This entry holds the volume per atom and density of 11 crystals of space group P4mm, as calculated with PBEsol in VASP 6.6.1. The mean atomic mass is not a calculated result. It follows directly from the formula.

| crystal | volume per atom (Å³) | density (g/cm³) | mean atomic mass (u) |
|---|---|---|---|
| Co3Cu3Pt2 | 12.06 | 13.0 | 94.7 |
| HfSnPb2O6 | 13.88 | 9.7 | 80.8 |
| PrLuZnAg | 22.18 | 9.2 | 122.3 |
| AgSn | 21.19 | 8.9 | 113.3 |
| V3ZnCu3Pd | 12.65 | 8.5 | 64.4 |
| Li2PbBiP | 23.79 | 6.4 | 92.2 |
| W3MoO12 | 13.94 | 6.3 | 52.5 |
| CoBiS3 | 19.39 | 6.2 | 72.8 |
| Al2CoNi | 12.17 | 5.9 | 42.9 |
| Sc2CoNiO6 | 10.52 | 4.8 | 30.4 |
| CaTiO3 | 11.64 | 3.9 | 27.2 |

Li2PbBiP has the largest volume per atom here, at 23.79 Å³, and Sc2CoNiO6 the smallest, at 10.52 Å³. Broadly, a higher mean atomic mass comes with a larger volume per atom in this table, although the pattern is not strict.

For Co3Cu3Pt2 and W3MoO12 the order is different: Co3Cu3Pt2 has the higher mean atomic mass (94.7 u versus 52.5 u), while its volume per atom (12.06 Å³) is smaller than that of W3MoO12 (13.94 Å³). A further exception is AgSn compared with Li2PbBiP. Although AgSn has a higher mean atomic mass (113.3 u versus 92.2 u), its volume per atom of 21.19 Å³ is smaller than the 23.79 Å³ found for Li2PbBiP. Among the 4 crystals that contain oxygen, the mean volume per atom is 12.50 Å³, compared with 17.63 Å³ for the remaining ones.